For 15 crystals of space group P6_3mc, the formation energy, mean nearest-neighbour distance and density below were calculated with PET-MAD-S 1.6 in UPET.

```
crystal   formation energy (eV/atom)  mean nearest-neighbour distance (Å)  density (g/cm³)
MgS                            -1.68                               2.4512              2.1
MgZnSe2                        -1.15                               2.4878              4.2
ZnCdSe2                        -0.79                               2.5073              5.4
Cd2SeS                         -0.79                               2.5737              5.2
ZnPbSeS                        -0.69                               2.5312              6.1
Cd3TeSe2                       -0.69                               2.6857              5.6
MoN                            -0.54                               2.1604              9.1
Al5C3N                         -0.50                               1.9241              3.0
AlGa2As3                       -0.49                               2.4561              4.7
GaIn3N4                        -0.24                               2.0258              6.8
TaC                            -0.24                               2.0785             11.5
LiAlPI                         -0.23                               2.4045              3.0
HfSi2C3                        -0.17                               1.9249              6.2
SiGe                            0.02                               2.3952              3.9
CuCSN                           0.09                               1.4692              3.0
```

The formation energy is highest for CuCSN (0.09 eV/atom) and lowest for MgS (-1.68 eV/atom). Formation energy and mean nearest-neighbour distance mostly move in opposite directions here. SiGe runs against this: its formation energy is higher than that of Al5C3N (0.02 eV/atom against -0.50 eV/atom), but its mean nearest-neighbour distance is larger (2.3952 Å against 1.9241 Å). Averaged over the 4 crystals that contain carbon, the formation energy is -0.21 eV/atom. The remaining crystals average -0.66 eV/atom.